This table lists outward shift of the neighbours and density of states near the Fermi level for 8 point defects in crystals that contain aluminium, all calculated with r2SCAN+rVV10 in the unnamed code.

```
crystal        crystal structure                                                                   defect  mean outward shift of neighbours (Å)  DOS within 0.4 eV of the Fermi level (states/eV per atom)
Al2NiRu                  Heusler                                      Ru-on-Ni antisite, cell of 32 atoms                                 -0.01                                                      0.246
Al3NiPt                       Cm  Pt vacancy, −0.5% biaxial strain in the (11-20) plane, cell of 29 atoms                                 -0.04                                                      0.255
CaAl8Au4Si                  P4mm                               Au vacancy (site 3 of 4), cell of 27 atoms                                 -0.12                                                      0.271
Al5Mo                       R-3c             Mo-on-Al antisite (next to 10 Al and 2 Mo), cell of 48 atoms                                 -0.02                                                      0.276
Sc2AlSi2                  P4/mbm                                      Si-on-Sc antisite, cell of 30 atoms                                  0.00                                                      0.372
Ti2Al2NiCu2Ir              P-4m2                                      Al-on-Ir antisite, cell of 32 atoms                                  0.06                                                      0.457
TiV3Al2C2                   P3m1                         Al-on-V antisite (site 1 of 3), cell of 32 atoms                                  0.05                                                      0.465
Al4CoIr2                    R-3m                       Ir-on-Al antisite (13-fold site), cell of 28 atoms                                  0.01                                                      0.540
```

Roughly speaking, crystals with a larger outward shift of the neighbours tend to have a higher density of states near the Fermi level too. One exception is the Ru-on-Ni antisite in Al2NiRu against the Au vacancy in CaAl8Au4Si: the Ru-on-Ni antisite in Al2NiRu has the larger outward shift of the neighbours (-0.01 Å versus -0.12 Å), but its density of states near the Fermi level is lower, 0.246 states/eV per atom versus 0.271 states/eV per atom. The Al-on-Ir antisite in Ti2Al2NiCu2Ir has the largest outward shift of the neighbours here, 0.06 Å. At the other end is the Au vacancy in CaAl8Au4Si, with -0.12 Å.